The table covers 19 crystals of three elements. Its columns give the mean nearest-neighbour distance and formation energy. Every value comes from a calculation with r2SCAN in the unnamed plane-wave code.

\begin{tabular}{lrr}
\hline
crystal & mean nearest-neighbour distance (Å) & formation energy (eV/atom) \\
\hline
B2AsN (P3m1) & 1.7274 & 0.1207 \\
CuBiH4 (Cmmm) & 1.7578 & 0.5309 \\
CdGeN2 (Pna2\_1) & 1.9532 & -0.1050 \\
LiWO3 (R-3c) & 1.9642 & -2.2750 \\
TaWO4 (I-4m2) & 1.9917 & -2.3505 \\
Sc4Ga3N7 (C2/m) & 2.0986 & -1.3042 \\
NaLi3H4 (Pm-3m) & 2.1363 & -0.3684 \\
WMo3N4 (Fmm2) & 2.1529 & -0.4381 \\
Zr2W3N5 (P-6m2) & 2.1911 & -0.8500 \\
Ta3NbB4 (Pm-3m) & 2.2947 & -0.7114 \\
Y3In2N5 (Immm) & 2.3882 & -1.1340 \\
InNiCu (P3m1) & 2.5398 & 0.2066 \\
Ni2CuSn (Heusler) & 2.5619 & -0.0932 \\
InAgSe2 (I-42d) & 2.6211 & -0.5358 \\
PdPtTe4 (P2\_1/c) & 2.7339 & -0.2820 \\
BaZn2As2 (I4/mmm) & 2.7401 & -0.8144 \\
TiZnAg2 (Heusler) & 2.7535 & 0.0163 \\
In6BiSb5 (P-4m2) & 2.8490 & -0.2145 \\
NaBiTe2 (R-3m) & 3.1829 & -0.6481 \\
\hline
\end{tabular}

Sorting by the mean nearest-neighbour distance does not sort the formation energy in any clear way. The formation energy is highest for CuBiH4 and lowest for TaWO4. The values are 0.5309 eV/atom and -2.3505 eV/atom. With 1.9532 Å and 1.9642 Å, the mean nearest-neighbour distance of CdGeN2 and LiWO3 is nearly the same. The formation energy of CdGeN2 is -0.1050 eV/atom, that of LiWO3 is -2.2750 eV/atom. The mean formation energy is -1.4784 eV/atom for the 4 crystals that contain tungsten. It is -0.3558 eV/atom for the remaining ones.